Below you'll find 10 crystals that contain tin with their mean nearest-neighbour distance and band gap. These are calculated values. The method was PBE, run in VASP. Unlike the other columns, the mean atomic mass is fixed by the formula.

```
crystal	structure	mean nearest-neighbour distance (Å)	mean atomic mass (u)	band gap (eV)
ZrHfGeSnO8	I-4	1.944	49	3.28
Si5GeSnC5	R3	1.959	33	1.60
MgSn7O8	R3m	2.178	61	0.27
HfSnS4	Pc	2.566	71	0.39
Al2NiAgSn2	P-6m2	2.650	76	0.00
CoNiSn4	P4/nmm	2.692	99	0.00
NiCuAg2Au4Sn4	C2/m	2.747	133	0.00
K2SnBr6	P4/mnc	2.842	75	1.57
MgIn2Sn	Cmmm	3.244	93	0.00
CaMgSn2	P4/mmm	3.286	75	0.00
```

Al2NiAgSn2 has a mean atomic mass of 76 u and K2SnBr6 one of 75 u, nearly the same. The band gap is 0.00 eV for Al2NiAgSn2 but 1.57 eV for K2SnBr6. Crystals with a higher mean atomic mass mostly have a smaller band gap. It is a tendency, not a strict rule. K2SnBr6 and MgSn7O8 go against this. K2SnBr6 has the higher mean atomic mass, 75 u against 61 u. Yet its band gap is larger, 1.57 eV against 0.27 eV.